### Computed band gap, density of states near the Fermi level, formation energy and mean nearest-neighbour distance for a set of crystals that contain sulfur

For 10 crystals that contain sulfur, the band gap, density of states near the Fermi level, formation energy and mean nearest-neighbour distance were calculated with PBE using VASP, and the results are given below.

```
crystal            band gap (eV)  DOS within 0.2 eV of the Fermi level (states/eV per atom)  formation energy (eV/atom)  mean nearest-neighbour distance (Å)
AuBiSeS (R3m)                0.0                                                       0.16                       −0.08                                 2.80
Hg2PbSe2S (P-3m1)            0.0                                                       0.17                       −0.17                                 2.90
In2Ge2Te4S (Cm)              0.0                                                       0.30                       −0.14                                 2.75
Ga4Se2SI (Cm)                0.0                                                       0.42                       −0.33                                 2.57
Sr2NiWS6 (Fm-3m)             0.0                                                       0.44                       −0.84                                 2.54
TaSO (Cmmm)                  0.0                                                       0.51                       −1.67                                 2.19
WSO6 (P4/mmm)                0.0                                                       0.52                       −0.90                                 1.78
NbWS4 (Cmmm)                 0.0                                                       0.65                       −0.63                                 2.40
PtGe3Se3S (R3m)              0.0                                                       0.65                       −0.11                                 2.71
SmTiSO2 (P4/mmm)             0.0                                                       1.60                       −2.50                                 2.23
```

Crystals with a higher formation energy tend to have a larger mean nearest-neighbour distance as well. An exception to this tendency is WSO6: its formation energy is higher than that of SmTiSO2 (−0.90 eV/atom against −2.50 eV/atom), yet its mean nearest-neighbour distance is smaller (1.78 Å against 2.23 Å). At the upper end of the range of mean nearest-neighbour distance lies Hg2PbSe2S with 2.90 Å. At the lower end lies WSO6 with 1.78 Å. These calculations give no indication of whether every crystal listed can be made. Some of the crystals exist only on paper.